## Films with (110) faces compared by work function and density of states near the Fermi level

This table summarises the work function and density of states near the Fermi level of 13 films with (110) faces. The values are not measured but were calculated with rSCAN in GPAW. These calculations start from structures that had already been relaxed with PBEsol.

| crystal | crystal structure | film | work function (eV) | DOS within 0.2 eV of the Fermi level (states/eV per atom) |
|---|---|---|---|---|
| Ga2Cu(110) | antifluorite | 10.2 Å | 4.63 | 0.3 |
| Li2AlAg(110) | F-43m | 11.0 Å | 3.93 | 0.4 |
| TiSiGe(110) | F222 | 8.4 Å | 4.11 | 0.5 |
| InP(110) | rock salt | 7.7 Å | 4.95 | 0.3 |
| Ta2Au(110) | – | 14 Å, Au at the surface | 4.34 | 0.9 |
| AlWAs(110) | I4mm | 11.6 Å | 4.09 | 0.5 |
| Nb2RhIr(110) | – | 8 Å, Ir at the surface | 4.63 | 1.1 |
| ScNbGa2(110) | P4/mmm | 10.2 Å | 3.81 | 0.6 |
| Hf(110) | fcc | 9.4 Å | 3.37 | 1.1 |
| Ta(110) | bcc | 13.9 Å | 4.92 | 1.2 |
| NiCu5(110) | P4/mmm | 3.6 Å | 4.92 | 0.7 |
| MnGaCo2(110) | Heusler | 6.0 Å | 4.83 | 0.9 |
| Si(110) | I4_1/amd | 21.9 Å | 4.89 | 0.4 |

Comparing the density of states near the Fermi level with the work function across the table reveals no consistent pattern. Of the crystals listed, InP(110) has the largest work function, at 4.95 eV, and Hf(110) the smallest work function, at 3.37 eV.